The lattice parameter a, minimum optical phonon frequency and formation energy of crystals of space group Pmm2 that contain ruthenium

The lattice parameter a, minimum optical phonon frequency and formation energy of 7 crystals of space group Pmm2 that contain ruthenium are shown below. They were computed with SevenNet at the SevenNet-l3i5 level.

| crystal | a (Å) | min. optical phonon at Γ (cm⁻¹) | formation energy (eV/atom) |
|---|---|---|---|
| RuWCN | 2.851 | -320 | 0.27 |
| Co3RhRu4 | 2.678 | 67 | 0.12 |
| NiRu11 | 2.725 | 60 | 0.04 |
| RhRu11 | 2.734 | 58 | 0.00 |
| IrRu11 | 2.736 | 60 | -0.01 |
| PtRuW2 | 2.799 | 35 | -0.16 |
| Ni3Ru5Ge4 | 3.869 | -25 | -0.17 |

The table shows a tendency. The higher the minimum optical phonon frequency, the smaller the lattice parameter a, in most cases. Compare IrRu11 and RhRu11. The minimum optical phonon frequency is 60 cm⁻¹ for IrRu11 and 58 cm⁻¹ for RhRu11. The lattice parameter a is 2.736 Å for IrRu11 and 2.734 Å for RhRu11. So IrRu11 has the higher minimum optical phonon frequency but the larger lattice parameter a. The lattice parameter a of Ni3Ru5Ge4 is 3.869 Å. This is the largest value in the table. The lattice parameter a of Co3RhRu4 is the smallest, at 2.678 Å. Some frequencies in the table are negative. By convention, these are imaginary frequencies. Their presence shows that the structure is not stable in this form.